**Crystals of space group P4/mmm: density, volume per atom and lattice parameter c**

The table lists the density, volume per atom and lattice parameter c of 6 crystals of space group P4/mmm, calculated with HSE12s+SOC in the unnamed code. Unlike the other columns, the mean atomic mass is not a result of the calculations but of the formula.

| crystal | density (g/cm³) | mean atomic mass (u) | volume per atom (Å³) | c (Å) |
|---|---|---|---|---|
| AlRu3W2 | 13.8 | 116.3 | 14.0 | 9.991 |
| Ti2AlRu3 | 8.6 | 71.0 | 13.8 | 9.020 |
| AlRu3Mo2 | 10.5 | 87.0 | 13.8 | 9.960 |
| In4NiPd | 8.4 | 104.1 | 20.6 | 6.340 |
| In4AuPd | 9.4 | 127.1 | 22.6 | 6.477 |
| Ta2AlRu3 | 13.0 | 115.3 | 14.7 | 9.204 |

The largest lattice parameter c belongs to AlRu3W2, at 9.991 Å. The smallest belongs to In4NiPd, at 6.340 Å. Lattice parameter c and density mostly rise together: a larger lattice parameter c usually means a higher density. This does not hold for Ti2AlRu3 and In4AuPd. The lattice parameter c of Ti2AlRu3, 9.020 Å, exceeds the 6.477 Å of In4AuPd, but the density of Ti2AlRu3 is lower: 8.6 g/cm³ against 9.4 g/cm³. AlRu3W2 and AlRu3Mo2 have nearly the same lattice parameter c (9.991 Å and 9.960 Å) but clearly different densities: 13.8 g/cm³ and 10.5 g/cm³.